## Films with (100) faces: band gap, ionisation energy and electron affinity

Below are calculated values of band gap, ionisation energy and electron affinity for 9 films with (100) faces. The calculations used PBEsol in GPAW 26.7.0.

```
crystal          crystal structure                     film  band gap (eV)  ionisation energy (eV)  electron affinity (eV)
MgSiO3(100)                   C2/m                   12.3 Å           4.57                    7.75                   3.180
Mg2SiGeO6(100)                   –  10 Å, Ge at the surface           2.70                    6.70                   3.998
Cd3Br4F2(100)               I4/mmm                   11.9 Å           1.78                    6.89                   5.114
ZnHgSe2(100)                Pna2_1                    3.6 Å           1.47                    5.53                   4.063
TiSiO4(100)                   Cmmm                   12.5 Å           1.27                    7.60                   6.337
SiGe2(100)                    Imma          7.9 Å, H-capped           1.12                    4.50                   3.389
Al3In2AsP4(100)               Imm2                    6.0 Å           0.48                    5.45                   4.969
Pb4TeSe2S(100)              I4/mmm                   15.4 Å           0.35                    4.19                   3.840
SiSn(100)                     Pmma          4.2 Å, H-capped           0.29                    4.14                   3.859
```

The band gap is largest for MgSiO3(100), with 4.57 eV. It is smallest for SiSn(100), with 0.29 eV. In this table, the ionisation energy tends to be higher where the band gap is larger. Mg2SiGeO6(100) has a larger band gap than TiSiO4(100), at 2.70 eV against 1.27 eV. Yet its ionisation energy is lower, at 6.70 eV against 7.60 eV. Split the table into the 3 crystals that contain oxygen and the rest. The mean band gap is 2.85 eV for the first group and 0.92 eV for the second.